Maximum atomic spin moment, volume per atom and formation energy across crystals that contain tellurium, as calculated

VASP 6.6.1 calculations at the PBE+U level supplied the maximum atomic spin moment, volume per atom and formation energy of the 13 crystals that contain tellurium collected here. One column stands apart: the mean atomic mass follows from the composition, not from the calculations.

| crystal | structure | mean atomic mass (u) | max. spin moment of an atom (μB) | volume per atom (Å³) | formation energy (eV/atom) |
|---|---|---|---|---|---|
| Li4CoTeO6 | C2 | 25.9 | 2.7 | 9.62 | -2.00 |
| Li3Co3TeO8 | C2/m | 30.2 | 3.0 | 10.53 | -1.72 |
| NiTeO4 | P2_1/c | 41.7 | 1.8 | 11.44 | -1.42 |
| Na2VTeO6 | R3 | 32.1 | 1.0 | 12.91 | -2.08 |
| Ni3PbTeO8 | Fdd2 | 49.1 | 1.8 | 13.56 | -1.17 |
| CrTeO3F | P2_1/c | 41.1 | 2.9 | 13.59 | -2.12 |
| MnTeO3F | P2_1/c | 41.6 | 3.9 | 13.96 | -1.96 |
| Ba3Cr2TeO9 | P6_3mc | 52.5 | 2.9 | 14.00 | -2.58 |
| Ni2Te3O9 | P6_3/m | 46.0 | 1.6 | 16.04 | -1.24 |
| RbCrTe2O8 | P321 | 43.4 | 2.9 | 19.43 | -1.59 |
| Gd3AgSnTe7 | P6_3 | 132.6 | 6.9 | 31.20 | -1.14 |
| BaGdAgTe3 | Cmcm | 130.9 | 6.9 | 33.34 | -1.48 |
| Ba2GdInTe5 | Cmc2_1 | 131.6 | 6.9 | 37.56 | -1.55 |

At the top stands Ba2GdInTe5, whose volume per atom of 37.56 Å³ is the largest in the table. At the other end lies Li4CoTeO6, at 9.62 Å³. Sorting the table by volume per atom reveals a broad trend: crystals with a larger volume per atom mostly have a higher mean atomic mass too. CrTeO3F and NiTeO4 do not fit the pattern. The volume per atom of CrTeO3F, 13.59 Å³, is larger than that of NiTeO4, 11.44 Å³, but its mean atomic mass is lower: 41.1 u versus 41.7 u. MnTeO3F and Ni3PbTeO8 also go against the trend: MnTeO3F has the larger volume per atom, 13.96 Å³ against 13.56 Å³, yet its mean atomic mass is lower than that of Ni3PbTeO8, 41.6 u against 49.1 u.